In this round I calculated maximum gap near the Fermi level, outward shift of the neighbours and defect formation energy for 10 point defects in crystals that contain titanium using Quantum ESPRESSO with PBEsol, and I list the values here.

| crystal | crystal structure | defect | max. gap near the Fermi level (eV) | mean outward shift of neighbours (Å) | defect formation energy (eV) |
|---|---|---|---|---|---|
| HfTi3O8 | Cmmm | O vacancy (site 3 of 3), cell of 23 atoms | 2.5 | 0.4 | 4.8 |
| Ba2HfTiO6 | Amm2 | O vacancy (next to 1 Ti), cell of 29 atoms | 2.2 | 0.3 | 5.7 |
| ZrHf2TiO8 | C2/m | Hf vacancy, cell of 35 atoms | 2.3 | 0.2 | 16.9 |
| BaTiO3 | Amm2 | Ti vacancy, −1.6% biaxial strain in the (001) plane, cell of 29 atoms | 2.4 | 0.2 | 14.7 |
| BaSr2Ti3O9 | P-3m1 | Ti vacancy (site 1 of 2), cell of 29 atoms | 1.7 | 0.1 | 15.3 |
| HfTiO4 | C2/m | Hf-on-Ti antisite, cell of 36 atoms | 2.9 | 0.1 | -1.2 |
| Ti4Pt4SiGe3 | Amm2 | Ti vacancy (site 1 of 3), cell of 23 atoms | 0.4 | 0.0 | 4.5 |
| Hf2TiSnO8 | Immm | O vacancy (next to 1 Hf, 1 Sn and 1 Ti), cell of 23 atoms | 1.1 | 0.0 | 3.9 |
| TiGeO4 | I4_1/a | O vacancy, cell of 23 atoms | 1.5 | -0.1 | 3.4 |
| ZrTiPb2O6 | P4mm | Zr-on-Pb antisite (site 2 of 2), cell of 30 atoms | 2.4 | -0.1 | -1.7 |

For the 5 entries that contain hafnium, I get a mean outward shift of the neighbours of 0.2 Å. The other crystals give a mean of 0.0 Å. Broadly, a crystal with a higher defect formation energy also has a larger outward shift of the neighbours in these results. I note an exception in the Ti vacancy in BaSr2Ti3O9 compared with the O vacancy in HfTi3O8: its defect formation energy is higher (15.3 eV versus 4.8 eV), while its outward shift of the neighbours is smaller (0.1 Å versus 0.4 Å).

The defects are neutral, and their energies are for atoms exchanged with the pure elements.